Data brief: refractive index at 589 nm and volume per atom of crystals that contain tellurium

This brief covers 9 crystals that contain tellurium. For each, it gives refractive index at 589 nm and volume per atom. The values come from PBEsol calculations run in VASP 6.6.1.

```
crystal     structure  refractive index at 589 nm  volume per atom (Å³)
Ag4TeSe3S2         Cm                        2.65                  19.9
TeO2         P4_12_12                        2.79                  14.4
Bi2TeO6          Cmce                        2.83                  13.4
Ag4TeSeS4          Cm                        2.90                  19.0
Zn3Hg2TeS4        R3m                        3.03                  23.1
AlGaTeS2         Pmm2                        3.08                  25.0
Al2Te3         I4_1md                        3.30                  34.6
Ga2TeSeS           Cc                        3.49                  26.6
Bi2Te3         I4_1md                        4.70                  36.1
```

The trend is positive. A higher refractive index at 589 nm usually comes with a larger volume per atom. Compare Bi2TeO6 with Ag4TeSe3S2. The refractive index at 589 nm of Bi2TeO6 is higher, at 2.83 against 2.65. The volume per atom of Bi2TeO6 is smaller, at 13.4 Å³ against 19.9 Å³. This breaks the trend. At the top of the refractive index at 589 nm range is Bi2Te3, with 4.70. At the bottom is Ag4TeSe3S2, with 2.65.